## Calculated values of Poisson's ratio, band gap, volume per atom and density of states near the Fermi level across crystals of three elements

This data set lists the Poisson's ratio, band gap, volume per atom and density of states near the Fermi level of 7 crystals of three elements, all calculated with r2SCAN+D3(BJ)-ATM in the unnamed plane-wave code.

| crystal | structure | Poisson's ratio | band gap (eV) | volume per atom (Å³) | DOS within 0.2 eV of the Fermi level (states/eV per atom) |
|---|---|---|---|---|---|
| LaGaAu | P6_3/mmc | 0.2948 | 0.00 | 23.463 | 0.71 |
| In4SbN3 | P-43m | 0.3692 | 0.00 | 19.419 | 0.20 |
| TiAl2Ag | P4/mmm | 0.2978 | 0.00 | 15.915 | 0.48 |
| ZrHf3N4 | Cmmm | 0.2553 | 0.00 | 11.644 | 0.31 |
| Hf3MoN4 | Cmmm | 0.2554 | 0.00 | 11.209 | 0.22 |
| Hf3TiN4 | Cmmm | 0.2426 | 0.00 | 11.074 | 0.37 |
| TaNbN2 | P-6m2 | 0.2332 | 0.00 | 10.566 | 0.17 |

Looking at the volume per atom and the Poisson's ratio side by side, the two tend to increase together: a larger volume per atom mostly comes with a higher Poisson's ratio. One departure from this trend is LaGaAu: its volume per atom of 23.463 Å³ is larger than that of In4SbN3 (19.419 Å³), yet its Poisson's ratio, 0.2948, is lower than the 0.3692 of In4SbN3.